For 12 films with (110) faces we calculated the band gap and ionisation energy with r2SCAN in VASP 6.6.1, and the results are in the table below. The crystal structures had been relaxed with PBEsol before these calculations.

| crystal | crystal structure | film | band gap (eV) | ionisation energy (eV) |
|---|---|---|---|---|
| SiO2(110) | C222_1 | 4.3 Å | 6.3 | 8.79 |
| BN(110) | – | 8 Å, B at the surface | 3.1 | 6.84 |
| AlP(110) | – | 12 Å, P at the surface | 1.6 | 6.02 |
| InP(110) | zinc blende | 8.3 Å | 1.6 | 5.46 |
| CdS(110) | rock salt | 17.2 Å | 0.3 | 5.14 |
| LiAsSe2(110) | C2/m | 16.2 Å | 0.3 | 5.13 |
| AlSb(110) | zinc blende | 13.1 Å | 0.9 | 5.07 |
| YbH2(110) | Pnma | 8.9 Å | 3.5 | 5.07 |
| CaTe(110) | rock salt | 20.0 Å | 1.6 | 4.48 |
| La2YCu3O6(110) | C2/m | 3.6 Å | 2.1 | 4.13 |
| Ba2PtH6(110) | Cmce | 5.4 Å | 2.4 | 3.81 |
| C(110) | diamond | 6.3 Å, H-capped | 2.7 | 3.35 |

For these crystals, knowing the band gap tells you little about the ionisation energy.